Calculated band gap and effective hole mass of crystals that contain magnesium

Listed here are 15 crystals that contain magnesium together with their band gap and effective hole mass, which were computed with PBEsol using CP2K. The calculations start from structures that had already been relaxed with r2SCAN. The mean atomic mass is fixed by the formula of each crystal and is therefore not a calculated quantity.

```json
[
  {"crystal": "Mg2SiGeO6 (Cc)", "band gap (eV)": 3.6, "mean atomic mass (u)": 24.5, "hole mass (mₑ)": 3.7},
  {"crystal": "Mg4HfSnO8 (P2/m)", "band gap (eV)": 3.5, "mean atomic mass (u)": 37.3, "hole mass (mₑ)": 2.4},
  {"crystal": "MgCdSiGeO6 (R3)", "band gap (eV)": 3.0, "mean atomic mass (u)": 33.3, "hole mass (mₑ)": 2.0},
  {"crystal": "LaMgScO4 (P4/nmm)", "band gap (eV)": 2.0, "mean atomic mass (u)": 38.9, "hole mass (mₑ)": 1.9},
  {"crystal": "La2MgO4 (I4/mmm)", "band gap (eV)": 2.3, "mean atomic mass (u)": 52.3, "hole mass (mₑ)": 1.8},
  {"crystal": "LaMgAlO4 (I4mm)", "band gap (eV)": 2.3, "mean atomic mass (u)": 36.3, "hole mass (mₑ)": 1.8},
  {"crystal": "MgSc2GeO6 (P2_1/c)", "band gap (eV)": 4.4, "mean atomic mass (u)": 28.3, "hole mass (mₑ)": 1.2},
  {"crystal": "SrMgO2 (Cmcm)", "band gap (eV)": 3.5, "mean atomic mass (u)": 36.0, "hole mass (mₑ)": 1.1},
  {"crystal": "MgSc2O4 (I4/mmm)", "band gap (eV)": 2.4, "mean atomic mass (u)": 25.5, "hole mass (mₑ)": 1.0},
  {"crystal": "MgNb2S4 (Pnnm)", "band gap (eV)": 0.5, "mean atomic mass (u)": 48.3, "hole mass (mₑ)": 0.6},
  {"crystal": "MgZrN2 (P3m1)", "band gap (eV)": 2.2, "mean atomic mass (u)": 35.9, "hole mass (mₑ)": 0.5},
  {"crystal": "MgSn2TeO6 (Fm-3m)", "band gap (eV)": 1.9, "mean atomic mass (u)": 48.5, "hole mass (mₑ)": 0.5},
  {"crystal": "Mg3HgS4 (P3m1)", "band gap (eV)": 1.2, "mean atomic mass (u)": 50.2, "hole mass (mₑ)": 0.4},
  {"crystal": "MgZn2CdO4 (R3m)", "band gap (eV)": 0.3, "mean atomic mass (u)": 41.4, "hole mass (mₑ)": 0.3},
  {"crystal": "Mg3Cd3Te5Se (P3m1)", "band gap (eV)": 0.6, "mean atomic mass (u)": 93.9, "hole mass (mₑ)": 0.3}
]
```

The effective hole mass and the band gap tend to rise together: where the effective hole mass is larger, the band gap is mostly larger too. This is not without exceptions. MgCdSiGeO6, whose effective hole mass of 2.0 mₑ is larger than that of MgSc2GeO6 (1.2 mₑ), has a band gap of 3.0 eV, which is smaller than the 4.4 eV of MgSc2GeO6. Another case of this kind is found in LaMgScO4 and SrMgO2. At 1.9 mₑ, the effective hole mass of LaMgScO4 is larger than the 1.1 mₑ of SrMgO2, but the band gap of LaMgScO4, 2.0 eV, is smaller than the 3.5 eV of SrMgO2.